Here, 15 crystals that contain aluminium are listed with their maximum zone-centre phonon frequency without LO shift, longitudinal speed of sound, transverse speed of sound and formation energy. Each value was computed with SevenNet-0 in SevenNet 0.13.0.

| crystal | max. phonon at Γ, no LO shift (cm⁻¹) | longitudinal speed of sound (km/s) | transverse speed of sound (km/s) | formation energy (eV/atom) |
|---|---|---|---|---|
| Zn2Al3GaO8 (R-3m) | 710.00 | 7.76 | 4.13 | -2.442 |
| YAlN2 (P3m1) | 667.34 | 6.26 | 2.76 | -1.247 |
| Sc2AlRuO6 (R3) | 612.20 | 7.45 | 3.56 | -2.678 |
| Al3BSbAs3 (Ima2) | 568.62 | 5.11 | 2.62 | -0.163 |
| AlGaBAs3 (P3m1) | 534.40 | 5.00 | 2.66 | -0.115 |
| Al2CuIr (P3m1) | 417.20 | 4.28 | 1.96 | -0.203 |
| Al3SbAsP (Cm) | 376.74 | 5.51 | 2.81 | -0.417 |
| MgAlGaSe4 (I-4) | 330.26 | 3.83 | 2.13 | -0.902 |
| Al2SbAs (P-4m2) | 315.68 | 4.66 | 2.36 | -0.324 |
| Al2Ga3Sb2As3 (I-4m2) | 313.87 | 4.07 | 2.08 | -0.287 |
| Ta3NbAl12 (Im-3m) | 311.53 | 4.88 | 1.66 | -0.381 |
| AlGaAuSb3 (Imm2) | 292.06 | 3.14 | 1.18 | -0.093 |
| AlGaTlSb3 (Imm2) | 288.78 | 3.31 | 1.53 | -0.071 |
| AlIn5Sb6 (Cm) | 270.34 | 3.29 | 1.56 | -0.124 |
| AlIr (CsCl type) | 186.87 | 4.57 | 1.51 | -0.950 |

The transverse speed of sound and the maximum zone-centre phonon frequency without LO shift seem to rise together. There may be exceptions to this. The trend does not hold for Al3SbAsP and Al3BSbAs3. Al3SbAsP has a transverse speed of sound of 2.81 km/s, while Al3BSbAs3 has 2.62 km/s. However, Al3SbAsP has a maximum zone-centre phonon frequency without LO shift of 376.74 cm⁻¹, which is lower than the 568.62 cm⁻¹ of Al3BSbAs3.

Likewise, Al2SbAs and Al2CuIr go against the tendency. The transverse speed of sound is higher for Al2SbAs (2.36 km/s) than for Al2CuIr (1.96 km/s). The maximum zone-centre phonon frequency without LO shift of Al2SbAs (315.68 cm⁻¹) is nevertheless lower than that of Al2CuIr (417.20 cm⁻¹). In transverse speed of sound, YAlN2 and Al3SbAsP are very close, at 2.76 km/s and 2.81 km/s. In maximum zone-centre phonon frequency without LO shift, they are far apart, at 667.34 cm⁻¹ and 376.74 cm⁻¹.